**Work function and surface energy for films with (100) faces, as calculated**

The following table holds 10 films with (100) faces. For each of them the work function and surface energy were calculated with r2SCAN, and the program used was the unnamed code.

| crystal | crystal structure | film | work function (eV) | surface energy (J/m²) |
|---|---|---|---|---|
| Ta8Pt(100) | I4/mmm | 19.2 Å | 4.0 | 3.3 |
| Ta8Pd(100) | I4/mmm | 19.3 Å | 3.9 | 3.3 |
| TaNb3V2C6(100) | C2/m | 9.2 Å | 4.1 | 3.1 |
| FeAs2(100) | Pnnm | 7.9 Å | 4.9 | 2.3 |
| YRh2Ge2(100) | I4/mmm | 6.1 Å | 4.2 | 1.8 |
| Y2AlSi2(100) | Immm | 8.2 Å | 3.6 | 1.5 |
| LaCoSi(100) | P4/nmm | 6.0 Å | 2.8 | 1.3 |
| CoIrSiGe(100) | P2_1 | 9.4 Å | 4.6 | 1.3 |
| YScSb(100) | P4/nmm | 6.4 Å | 3.5 | 1.2 |
| Al4Cu3(100) | C2/m | 13.0 Å | 4.4 | 1.1 |

The 3 crystals that contain tantalum have a mean surface energy of 3.2 J/m², the others one of 1.5 J/m². Knowing the surface energy of a crystal in this table tells us little about its work function.